## Maximum atomic spin moment, density of states near the Fermi level and degree of spin polarisation near the Fermi level of crystals of space group Cmmm

For 10 crystals of space group Cmmm, we calculated the maximum atomic spin moment, density of states near the Fermi level and degree of spin polarisation near the Fermi level with PBE, using FLEUR. The results are collected in the table below. Before these calculations, the structures had been relaxed with PBEsol.

| crystal | max. spin moment of an atom (μB) | DOS within 0.2 eV of the Fermi level (states/eV per atom) | degree of spin polarisation (%) |
|---|---|---|---|
| ZrFeH2 | 0.5 | 0.61 | 13.7 |
| FeSnH2 | 2.1 | 0.65 | 54.4 |
| MnCrO4 | 2.3 | 0.31 | 74.3 |
| Fe7Co | 2.4 | 0.88 | 33.0 |
| Fe7Ni | 2.5 | 1.11 | 12.4 |
| Fe2CoCu | 2.5 | 0.80 | 37.1 |
| HfMnGa2 | 2.6 | 0.60 | 4.0 |
| Mn3Zn2Au | 3.3 | 0.83 | 60.1 |
| Mn3Zn2Ag | 3.3 | 0.90 | 59.9 |
| LaGdRu4Si4 | 7.0 | 0.52 | 4.0 |

At the top of the range in maximum atomic spin moment sits LaGdRu4Si4 with 7.0 μB, and at the bottom ZrFeH2 with 0.5 μB. No clear tendency links the maximum atomic spin moment to the degree of spin polarisation near the Fermi level in this table. The mean maximum atomic spin moment is 2.0 μB among the 5 crystals that contain iron and 3.7 μB among all others.